**Data: maximum shift of a host atom and outward shift of the neighbours of point defects in crystals that contain tellurium**

The following 14 point defects in crystals that contain tellurium are listed with their maximum shift of a host atom and outward shift of the neighbours, as calculated in UPET with PET-OMat-S.

```
crystal,crystal structure,defect,max. shift of a host atom (Å),mean outward shift of neighbours (Å)
Bi3SbTe3Se3,–,"Te vacancy (next to 5 Bi and 1 Sb), sheet, cell of 19 atoms",0.3,-0.16
MgZn4Te5,R3m,"Zn vacancy (site 1 of 4), cell of 29 atoms",0.2,-0.10
Pb4Te2SeS,Pmm2,"Pb vacancy (site 3 of 4), cell of 31 atoms",0.2,-0.02
Re3SnTe4S4,R3m,"S vacancy (next to 2 Re), cell of 23 atoms",1.1,0.08
Mg2Zn2HgTe5,R3m,"Mg-on-Te antisite (site 1 of 5), cell of 30 atoms",1.9,-0.03
In2TeSe,R-3m,"Te vacancy, cell of 27 atoms",0.4,-0.28
Li3SbTe4,P-43m,"Te-on-Sb antisite, cell of 32 atoms",0.1,0.06
AlAgTe2,R-3m,"Te vacancy, cell of 27 atoms",1.9,-0.68
MnBiSbTe4,–,"Te vacancy (next to 3 Mn and 3 Sb), sheet, cell of 27 atoms",0.5,0.01
Zn4CdTeS4,R3m,"Te-on-S antisite (site 4 of 4), cell of 30 atoms",0.3,0.21
Mg3MnTe4,P-4m2,"Mn vacancy, cell of 31 atoms",0.1,-0.07
Cd8TeSe3S4,Pm,"Te-on-Cd antisite (site 3 of 8), cell of 32 atoms",0.3,0.12
Zn4CdTe4Se,R3m,"Zn vacancy (site 1 of 4), cell of 29 atoms",0.1,-0.10
Mg2ZnCd4HgTe8,Imm2,"Zn-on-Mg antisite (site 1 of 2), cell of 32 atoms",0.1,-0.10
```

The data show no clear dependence of outward shift of the neighbours on maximum shift of a host atom. The outward shift of the neighbours of the Te-on-S antisite in Zn4CdTeS4, 0.21 Å, is the largest in the table. That of the Te vacancy in AlAgTe2, −0.68 Å, is the smallest.